## Table of net spin moment per atom and work function for sheets that contain vanadium

Using SIESTA and LDA, we calculated the net spin moment per atom and work function for 7 sheets that contain vanadium, and the table shows the results.

| crystal | form | net moment per atom (μB) | work function (eV) |
|---|---|---|---|
| VSnS4 | single layer | 0.04 | 5.9 |
| VS2 | 4 layers | 0.00 | 5.7 |
| HfVTe4 | single layer | 0.23 | 5.1 |
| TiVTe4 | single layer | 0.20 | 5.0 |
| HfVS4 | single layer | 0.11 | 5.9 |
| HfVSe4 | single layer | 0.18 | 5.6 |
| VTe2 | 2 layers | 0.23 | 5.3 |

A larger work function mostly comes with a smaller net spin moment per atom. The trend does not hold for HfVS4 and VS2. With 5.9 eV against 5.7 eV, HfVS4 is the one whose work function is larger, but its net spin moment per atom is larger (0.11 μB against 0.00 μB).